We calculated the minimum direct gap and effective hole mass of 8 crystals that contain scandium. The calculations used PBEsol and were run in Quantum ESPRESSO 7.5. These calculations start from structures relaxed with a different method, PBE. The mean atomic mass column is not computed. It is fixed by the chemical formula.

| crystal | structure | minimum direct gap (eV) | mean atomic mass (u) | hole mass (mₑ) |
|---|---|---|---|---|
| ScInPN | P3m1 | 0.914 | 51 | 0.309 |
| ScN | P6_3/mmc | 1.102 | 29 | 0.337 |
| YSc3InN5 | R3m | 1.293 | 41 | 0.402 |
| Sc2GaInN4 | P3m1 | 1.304 | 41 | 0.618 |
| ScInN2 | Cm | 1.402 | 47 | 0.673 |
| KScHf2O6 | Amm2 | 3.630 | 54 | 1.792 |
| CaSc2HfO6 | R3 | 4.505 | 40 | 2.159 |
| ScTaO4 | Cmmm | 2.529 | 48 | 2.167 |

At the top of the range in minimum direct gap is CaSc2HfO6, with 4.505 eV. At the bottom is ScInPN, with 0.914 eV. Crystals with a larger minimum direct gap mostly have a larger effective hole mass as well. An exception to the trend: KScHf2O6 has a larger minimum direct gap than ScTaO4 (3.630 eV against 2.529 eV), but a smaller effective hole mass (1.792 mₑ against 2.167 mₑ). Of the crystals in the table, 3 contain oxygen. They average 3.555 eV in minimum direct gap. The remaining crystals average 1.203 eV.